## Films that contain silicon, with calculated density of states near the Fermi level and work function

This table holds calculated density of states near the Fermi level and work function for 11 films that contain silicon. The method was vdW-DF2, and the program SIESTA. Before these calculations, the structures were relaxed with PBEsol, which is not the method used here.

| crystal | crystal structure | film | DOS within 0.2 eV of the Fermi level (states/eV per atom) | work function (eV) |
|---|---|---|---|---|
| NiSi2(311) | fluorite | 8.1 Å | 0.265 | 5.0 |
| NiPtSi2(110) | P4mm | 4.6 Å | 0.229 | 4.9 |
| NiPdSi2(010) | Pmn2_1 | 10.7 Å | 0.340 | 4.8 |
| CoNiSi2(001) | P2_1 | 8.9 Å | 0.492 | 4.7 |
| ZrCo2Si2(100) | I4/mmm | 5.6 Å | 1.043 | 4.3 |
| CoNiSiGe(010) | Pmc2_1 | 17.5 Å | 0.356 | 4.2 |
| TaSi2(0001) | P6_422 | 10.9 Å | 0.726 | 4.2 |
| TiSiGe(001) | C2/c | 10.8 Å | 0.642 | 3.8 |
| TiNbSi2(010) | Immm | 6.7 Å | 0.756 | 3.7 |
| Ti3VSi2(100) | – | 10 Å, V at the surface | 0.924 | 3.3 |
| TiSi(100) | – | 10 Å, Si at the surface | 0.579 | 2.9 |

The density of states near the Fermi level ranges from 0.229 states/eV per atom for NiPtSi2(110) to 1.043 states/eV per atom for ZrCo2Si2(100). The data indicate that a smaller work function is usually found alongside a higher density of states near the Fermi level. One departure from this concerns ZrCo2Si2(100) and TiSi(100). Although the density of states near the Fermi level of ZrCo2Si2(100) is higher, at 1.043 states/eV per atom against 0.579 states/eV per atom, its work function is larger, at 4.3 eV against 2.9 eV.